Defect formation energy and maximum gap near the Fermi level of point defects in crystals that contain selenium

This table covers 20 point defects in crystals that contain selenium. For each one it gives the defect formation energy and maximum gap near the Fermi level. We calculated these with PBE+D3(BJ), using the unnamed plane-wave code.

| crystal | crystal structure | defect | defect formation energy (eV) | max. gap near the Fermi level (eV) |
|---|---|---|---|---|
| BiSb3Te5Se | Cm | Te vacancy (site 3 of 5), cell of 29 atoms | 1.6 | 0.206 |
| Sn2SeS3 | Cm | S vacancy (site 1 of 3), +0.75% biaxial strain in the (100) plane, cell of 35 atoms | 2.0 | 0.232 |
| GeSn2Se5S | Cm | Se-on-Ge antisite, cell of 36 atoms | 0.8 | 0.307 |
| In2SeS | Cm | S vacancy (site 1 of 4), cell of 31 atoms | 2.5 | 0.317 |
| Bi2Se3 | Pnma | Se vacancy (site 2 of 3), cell of 39 atoms | 1.1 | 0.363 |
| GaIn3TeSe3 | P3m1 | Se interstitial, cell of 33 atoms | 1.4 | 0.372 |
| W2SeS3 | P3m1 | Se vacancy, cell of 23 atoms | 2.8 | 0.443 |
| In8Se5S3 | Pm | S vacancy (site 3 of 3), cell of 31 atoms | 2.5 | 0.469 |
| WMo3Se8 | P-6m2 | Se interstitial, cell of 37 atoms | 2.4 | 0.473 |
| In6Se5S | Cm | Se vacancy (site 3 of 5), cell of 35 atoms | 2.2 | 0.475 |
| In2TeSe | Cm | Te vacancy (site 2 of 4), cell of 31 atoms | 1.4 | 0.506 |
| WSe2 | P6_3/mmc | Se vacancy, cell of 23 atoms | 3.2 | 0.530 |
| Mo4TeSe4S3 | Cm | Se-on-S antisite (site 3 of 3), cell of 24 atoms | 0.5 | 0.574 |
| WSeS | Pm | Se vacancy (site 3 of 4), cell of 23 atoms | 3.0 | 0.616 |
| Al8Se7S | Cm | Se vacancy (site 3 of 7), cell of 31 atoms | 3.3 | 0.692 |
| WMoSe2S2 | P-6m2 | Se-on-S antisite, cell of 24 atoms | 0.6 | 0.787 |
| InSe | P6_3/mmc | O interstitial, −4.5% biaxial strain in the (0001) plane, cell of 33 atoms | -0.2 | 0.884 |
| Ga8Se5S3 | P3m1 | Ga interstitial, cell of 49 atoms | 1.7 | 1.031 |
| Al4Se3S | P3m1 | Se-on-S antisite, cell of 32 atoms | 0.5 | 1.105 |
| Al2TeSe | R3m | Al vacancy (next to 1 Al and 3 Te), cell of 51 atoms | 1.9 | 1.201 |

The Se vacancy in Al8Se7S has the highest defect formation energy in the table, at 3.3 eV. The O interstitial in InSe has the lowest defect formation energy, at -0.2 eV. The maximum gap near the Fermi level does not tell us much about the defect formation energy in this table. There is no clear pattern.

All defects here are neutral. The energies assume that atoms are exchanged with the pure elements.